The table lists the minimum optical phonon frequency, mean nearest-neighbour distance, shear modulus and maximum zone-centre phonon frequency without LO shift of 7 crystals of four elements, calculated with SevenNet-0 in SevenNet.

```
crystal             min. optical phonon at Γ (cm⁻¹)  mean nearest-neighbour distance (Å)  shear modulus (GPa)  max. phonon at Γ, no LO shift (cm⁻¹)
Fe2Ni2PdPt3 (Cmmm)                            43.50                                2.633                 63.1                                201.67
Cd7HgTe2S6 (P3m1)                             15.16                                2.607                 12.5                                269.10
Mg2SiSnAs4 (I-4)                              62.38                                2.487                 14.7                                329.56
CoPdSiGe (Pm)                                 88.34                                2.343                 44.4                                378.02
Sr4IrSbO8 (C2/m)                              61.62                                2.147                 41.1                                577.76
BaCaSn2O6 (Amm2)                              61.76                                2.173                 70.8                                682.09
Al2Ga2SnO8 (C2/m)                            103.60                                1.887                 69.6                                740.19
```

Maximum zone-centre phonon frequency without LO shift and mean nearest-neighbour distance tend to move in opposite directions, a higher maximum zone-centre phonon frequency without LO shift mostly paired with a smaller mean nearest-neighbour distance. Compare BaCaSn2O6 with Sr4IrSbO8: maximum zone-centre phonon frequency without LO shift 682.09 cm⁻¹ against 577.76 cm⁻¹, mean nearest-neighbour distance 2.173 Å against 2.147 Å. The maximum zone-centre phonon frequency without LO shift of BaCaSn2O6 is higher, and still its mean nearest-neighbour distance is larger. The maximum zone-centre phonon frequency without LO shift is highest for Al2Ga2SnO8 and lowest for Fe2Ni2PdPt3, at 740.19 cm⁻¹ and 201.67 cm⁻¹.

The calculations do not settle whether these crystals can be made, and some of them have never existed outside paper.